I ran PBE calculations in the unnamed plane-wave code for 8 point defects in crystals that contain lutetium, and the table gives the change in volume per atom, substitution energy, distance to the site's neighbours and density of states near the Fermi level that came out of them.

| crystal | crystal structure | defect | change in volume (%) | substitution energy (eV) | mean distance to neighbours (Å) | DOS within 0.4 eV of the Fermi level (states/eV per atom) |
|---|---|---|---|---|---|---|
| LuAl7Au3 | R-3c | Cd-doped, cell of 44 atoms | 0.817 | 1.97 | 2.702 | 0.2 |
| LuInAu2 | Heusler | Ag-doped, cell of 32 atoms | 0.049 | 0.59 | 3.033 | 0.4 |
| Lu8Te | P-62m | W-doped, cell of 27 atoms | -2.409 | 2.27 | 3.432 | 1.0 |
| LuMnCoSi2 | I-4m2 | Y-doped, cell of 25 atoms | 0.646 | -0.13 | 3.076 | 0.8 |
| LuRu2Si2 | I4/mmm | Ge-doped, cell of 25 atoms | 0.728 | 0.70 | 2.449 | 0.5 |
| LuGa5Co | P4/mmm | Sn-doped, cell of 28 atoms | 1.912 | 0.67 | 2.607 | 0.4 |
| LuCu5 | F-43m | Pd-doped, cell of 24 atoms | 0.355 | -1.07 | 2.942 | 0.5 |
| LuNi2B2C | I4/mmm | Ag-doped, cell of 30 atoms | 2.781 | 2.04 | 2.271 | 0.4 |

Of all the crystals here, W-doped Lu8Te has the highest substitution energy (2.27 eV), while Pd-doped LuCu5 has the lowest (-1.07 eV). In this table I see no clear relation between the substitution energy and the distance to the site's neighbours. The defect energies assume that atoms are exchanged with the pure elements, and the defects carry no charge.